Here you find 16 point defects in crystals that contain germanium. For each of them, the change in volume per atom and distance to the site's neighbours were calculated with LDA in GPAW 26.7.0, and the table shows the results.

```
crystal    crystal structure                                                               defect  change in volume (%)  mean distance to neighbours (Å)
Si4GeSn3                  P2                                                               25% Bi                 9.444                            2.767
SiGe3                  P-6m2                                                             12.5% Sb                 2.405                            2.608
Ge3C                     R3m                                           Sb-doped, cell of 28 atoms                 1.950                            2.466
SrLi2GeS4              I-42m  Sb-doped, +0.8% biaxial strain in the (001) plane, cell of 32 atoms                 1.424                            2.443
GeSeS                  P-3m1                                                             12.5% In                 1.343                            2.634
SiGe                    P3m1                                           Sn-doped, cell of 36 atoms                 1.285                            2.526
SiGe2Sn                P-4m2                                                               25% Sb                 1.020                            2.646
Ge3N4                   P31c                                            C-doped, cell of 28 atoms                 0.707                            1.895
Ge7Sn                   P3m1                                           As-doped, cell of 32 atoms                 0.620                            2.524
Sc4Co7Ge6              Im-3m                                                             16.7% Si                −0.797                            2.332
BeGeAs2                  R3m                                            P-doped, cell of 28 atoms                −0.883                            2.324
SiGe7                     R3                                            B-doped, cell of 32 atoms                −2.785                            2.109
Si5Ge3                    Cm                                            B-doped, cell of 32 atoms                −2.891                            2.091
Si4Ge5Sn                  Cm                                            B-doped, cell of 30 atoms                −2.917                            2.106
Ge3Sn                 Pmn2_1                                                              4.17% B                −3.365                            2.119
Ge                      Ia-3                                            C-doped, cell of 32 atoms                −3.638                            2.042
```

Crystals with a larger distance to the site's neighbours tend to have a larger change in volume per atom as well. One exception is Ge3Sn with 4.17% B, whose distance to the site's neighbours of 2.119 Å is larger than the 1.895 Å of C-doped Ge3N4, whilst its change in volume per atom, −3.365 %, is smaller than 0.707 %. The largest change in volume per atom in the table belongs to Si4GeSn3 with 25% Bi and the smallest change in volume per atom to C-doped Ge.